### Table of density and volume per atom for crystals that contain gold

I ran SevenNet-0+D3(BJ) calculations in SevenNet for 10 crystals that contain gold, and the table collects the resulting density and volume per atom. The average atomic mass is just a consequence of the composition, so it is not an output of the calculations.

```
crystal,structure,density (g/cm³),volume per atom (Å³),mean atomic mass (u)
AuI,zinc blende,8.2,32.88,162
Au2BrCl,I4_1md,7.9,26.71,127
CuAuICl,Pmm2,7.7,22.86,106
LiLa4AuO8,Cmmm,7.5,14.04,63
AuBS2,I-42d,7.3,15.43,68
Au2SO4,Fddd,7.0,16.62,70
LiAgAu2Br8,P-1,6.1,26.19,96
RbAuBr3,C2/m,5.3,32.68,104
AuBiCl4,Cmmm,5.2,29.09,91
LiAgAu2Cl8,P-1,4.8,23.04,66
```

The largest volume per atom in the table belongs to AuI (32.88 Å³), and the smallest to LiLa4AuO8 (14.04 Å³). On the whole, the volume per atom rises along with the mean atomic mass: where the mean atomic mass is higher, the volume per atom is usually larger too. The trend does not hold everywhere. CuAuICl has a higher mean atomic mass than AuBiCl4 (106 u vs. 91 u), and still its volume per atom (22.86 Å³) is smaller than that of AuBiCl4 (29.09 Å³). Splitting the table helps here: the 3 crystals that contain bromine average 28.53 Å³ in volume per atom, the others 21.99 Å³.